What follows is a table of 10 films that contain oxygen with their band gap and electron affinity. None of the values is measured. All were calculated at the PBE level using GPAW 26.7.0. The crystal structures were relaxed beforehand with r2SCAN.

| crystal | crystal structure | film | band gap (eV) | electron affinity (eV) |
|---|---|---|---|---|
| HfO2(100) | P4_2/nmc | 8.8 Å | 3.232 | 1.950 |
| PbSbAsO6(11-20) | P312 | 5.2 Å | 2.927 | 3.318 |
| TiO2(10-11) | P6_222 | 3.9 Å | 2.585 | 4.714 |
| NaNO2(110) | Imm2 | 15.2 Å | 2.406 | 3.234 |
| TaNO(001) | P2_1/c | 7.7 Å | 1.858 | 5.024 |
| GeO2(101) | rutile | 9.7 Å | 1.759 | 5.322 |
| HfSnO4(100) | C2/m | 10.5 Å | 1.742 | 4.086 |
| SnSiO4(010) | Cmmm | 16.1 Å | 1.510 | 5.447 |
| Ta2O5(010) | Cmmm | 13.1 Å | 0.795 | 4.794 |
| Au2O3(010) | Fdd2 | 12.8 Å | 0.279 | 5.764 |

The electron affinity spans from 1.950 eV for HfO2(100) up to 5.764 eV for Au2O3(010). If we compare the electron affinity with the band gap, the one generally rises as the other falls, though not in every case. The tendency does not always hold. For TaNO(001) the electron affinity is 5.024 eV, for HfSnO4(100) it is 4.086 eV. The band gap of TaNO(001) is 1.858 eV, which is larger than the 1.742 eV of HfSnO4(100). Compare TiO2(10-11) with Ta2O5(010). The electron affinity is almost equal (4.714 eV against 4.794 eV), while the band gap is 2.585 eV for the one and 0.795 eV for the other.